## Crystals of two elements: calculated bulk modulus, Fermi velocity and elastic constant C44

Here we compare 12 crystals of two elements in terms of their bulk modulus, Fermi velocity and elastic constant C44. The values were computed with revPBE, using SIESTA.

| crystal | structure | bulk modulus (GPa) | mean Fermi velocity (×10⁵ m/s) | C44 (GPa) |
|---|---|---|---|---|
| NbIr3 | Cu3Au type | 311.4 | 5.90 | 242.65 |
| NbRh3 | Cu3Au type | 247.6 | 4.96 | 175.50 |
| CoSi2 | fluorite | 168.0 | 7.30 | 81.53 |
| NiSi2 | fluorite | 144.8 | 7.03 | 67.96 |
| Al2Ir | P4/mmm | 145.7 | 8.66 | 59.21 |
| Al2Rh | P4/mmm | 122.5 | 7.07 | 55.47 |
| ZnAu | CsCl type | 119.8 | 15.58 | 55.18 |
| Al2Pt | P4/mmm | 124.3 | 8.12 | 54.35 |
| Li3Au | Fm-3m | 36.3 | 7.27 | 27.74 |
| LaHg | CsCl type | 53.3 | 3.40 | 27.27 |
| CdAg | WC type | 69.3 | 12.61 | 26.52 |
| Li3Au | Cu3Au type | 36.0 | 6.86 | 23.11 |

As a rule, crystals with a higher elastic constant C44 also tend to have a higher bulk modulus, though the tendency is not strict. A counterexample is provided by Li3Au (Fm-3m) and CdAg. With an elastic constant C44 of 27.74 GPa, Li3Au (Fm-3m) lies above CdAg at 26.52 GPa, but its bulk modulus, at 36.3 GPa, is lower than the 69.3 GPa found for CdAg.